**Band gap, electron affinity and ionisation energy of films with (11-20) faces**

The table below lists the band gap, electron affinity and ionisation energy of 11 films with (11-20) faces. I calculate all values with MS2 in VASP. Before these calculations, PBE serves to relax the crystal structures.

```
crystal          crystal structure    film  band gap (eV)  electron affinity (eV)  ionisation energy (eV)
Na2BrCl(11-20)                R-3m  10.4 Å          4.412                     1.8                   6.258
YScO3(11-20)                  P3m1   7.1 Å          3.118                     1.4                   4.565
AlBiO3(11-20)                  R3c  10.8 Å          2.417                     3.4                   5.821
GaInP2(11-20)                  R3m   8.1 Å          1.594                     3.9                   5.515
Al5As4P(11-20)                 R3m   8.0 Å          1.521                     4.2                   5.739
CaCd2As2(11-20)              P-3m1   4.5 Å          1.186                     3.6                   4.755
TiSiC2(11-20)                 P3m1   9.7 Å          1.136                     3.1                   4.271
GeSnTeSe(11-20)                R3m   8.5 Å          0.794                     4.1                   4.898
Mg4SiGe(11-20)                R-3m   9.0 Å          0.770                     3.2                   3.942
GeTe(11-20)                    R3m   8.5 Å          0.704                     4.2                   4.872
NaAuTe(11-20)             P6_3/mmc   4.7 Å          0.697                     3.1                   3.786
```

The band gap and the ionisation energy mostly go together. A larger band gap usually comes with a higher ionisation energy. Compare YScO3(11-20) with Al5As4P(11-20). The band gap is 3.118 eV for YScO3(11-20) and 1.521 eV for Al5As4P(11-20). The ionisation energy is 4.565 eV and 5.739 eV. So YScO3(11-20) has the larger band gap and yet the lower ionisation energy.

One more counterexample involves GeTe(11-20) and TiSiC2(11-20). For GeTe(11-20) the band gap is 0.704 eV, and for TiSiC2(11-20) it is 1.136 eV, so TiSiC2(11-20) has the larger band gap, but the ionisation energy of TiSiC2(11-20) (4.271 eV) is lower than that of GeTe(11-20) (4.872 eV). Averaged over the crystals that contain tellurium, 3 in all, the band gap is 0.732 eV. For the rest it is 2.019 eV. GeTe(11-20) has an ionisation energy of 4.872 eV and NaAuTe(11-20) one of 3.786 eV, although their band gap is almost the same (0.704 eV and 0.697 eV). Na2BrCl(11-20) has the largest band gap in the table, 4.412 eV, and NaAuTe(11-20) the smallest, 0.697 eV.